Table of change in volume per atom, maximum gap near the Fermi level and distance to the site's neighbours for point defects in crystals that contain boron

Listed here are 9 point defects in crystals that contain boron with their change in volume per atom, maximum gap near the Fermi level and distance to the site's neighbours, all calculated with PBEsol using the unnamed plane-wave code.

```
crystal     crystal structure                      defect  change in volume (%)  max. gap near the Fermi level (eV)  mean distance to neighbours (Å)
InBO3                    R-3c   F-doped, cell of 40 atoms                 2.609                                 2.4                             1.44
Al2GaB2N5                 R3m  Si-doped, cell of 40 atoms                -1.083                                 2.7                             1.75
BN                   wurtzite  Ni-doped, cell of 72 atoms                 1.996                                 3.2                             1.79
AlBN2                    P3m1                    8.33% Si                 1.848                                 3.9                             1.84
KZn2BBr2O3                R32   S-doped, cell of 36 atoms                 0.404                                 3.4                             1.86
BP                   wurtzite  Zn-doped, cell of 72 atoms                 1.485                                 0.6                             2.18
AlBO3                    R-3c  Sn-doped, cell of 40 atoms                 5.456                                 3.1                             2.19
CuBC4N4                 P-43m  Bi-doped, cell of 40 atoms                 3.967                                 1.4                             2.42
CuBSe2                  I-42d  Ag-doped, cell of 40 atoms                 1.281                                 1.4                             2.51
```

There is no evident connection here between distance to the site's neighbours and change in volume per atom. The largest change in volume per atom in the table belongs to Sn-doped AlBO3, at 5.456 %, and the smallest to Si-doped Al2GaB2N5, at -1.083 %. The distance to the site's neighbours of Zn-doped BP, 2.18 Å, is close to that of Sn-doped AlBO3, 2.19 Å. Their changes in volume per atom, however, are 1.485 % and 5.456 %.